Density, elastic constant C33 and minimum optical phonon frequency of crystals of space group P3m1

Here we look at 15 crystals of space group P3m1. Their density, elastic constant C33 and minimum optical phonon frequency were calculated in UPET 0.3.1 with PET-MAD-S 1.6, and the table below shows the results.

<table>
<tr><th>crystal</th><th>density (g/cm³)</th><th>C33 (GPa)</th><th>min. optical phonon at Γ (cm⁻¹)</th></tr>
<tr><td>Ta2VCN2</td><td>12.2</td><td>747</td><td>111.81</td></tr>
<tr><td>ZrWMo4N6</td><td>9.9</td><td>585</td><td>78.81</td></tr>
<tr><td>Hg6TeSe2S3</td><td>7.6</td><td>82</td><td>15.20</td></tr>
<tr><td>Nb5MoB3C3</td><td>7.5</td><td>339</td><td>83.57</td></tr>
<tr><td>Ga3SbAsN</td><td>5.6</td><td>156</td><td>33.64</td></tr>
<tr><td>Mg3ZnHg2Te6</td><td>5.4</td><td>68</td><td>13.77</td></tr>
<tr><td>Al2In4Sb5P</td><td>5.1</td><td>98</td><td>24.36</td></tr>
<tr><td>GaCuSeS</td><td>4.9</td><td>138</td><td>59.66</td></tr>
<tr><td>Cu2BrCl</td><td>4.8</td><td>89</td><td>19.09</td></tr>
<tr><td>HfSi5C6</td><td>4.8</td><td>477</td><td>45.28</td></tr>
<tr><td>Si5Sn6C</td><td>4.7</td><td>133</td><td>12.99</td></tr>
<tr><td>Si7PbC8</td><td>4.6</td><td>450</td><td>61.22</td></tr>
<tr><td>ZrSi4C5</td><td>3.8</td><td>456</td><td>58.04</td></tr>
<tr><td>Zn2BeS3</td><td>3.7</td><td>167</td><td>70.87</td></tr>
<tr><td>Al4PN3</td><td>3.0</td><td>313</td><td>117.23</td></tr>
</table>

The minimum optical phonon frequency is highest for Al4PN3, at 117.23 cm⁻¹, and lowest for Si5Sn6C, at 12.99 cm⁻¹. On the whole, the elastic constant C33 rises along with the minimum optical phonon frequency: where the minimum optical phonon frequency is higher, the elastic constant C33 is usually higher too. You can see an exception in Zn2BeS3 and HfSi5C6: Zn2BeS3 has the higher minimum optical phonon frequency of the two, 70.87 cm⁻¹ compared with 45.28 cm⁻¹, and still its elastic constant C33 (167 GPa) is lower than that of HfSi5C6 (477 GPa). The 4 crystals that contain nitrogen have a mean minimum optical phonon frequency of 85.37 cm⁻¹, while the others average 42.19 cm⁻¹.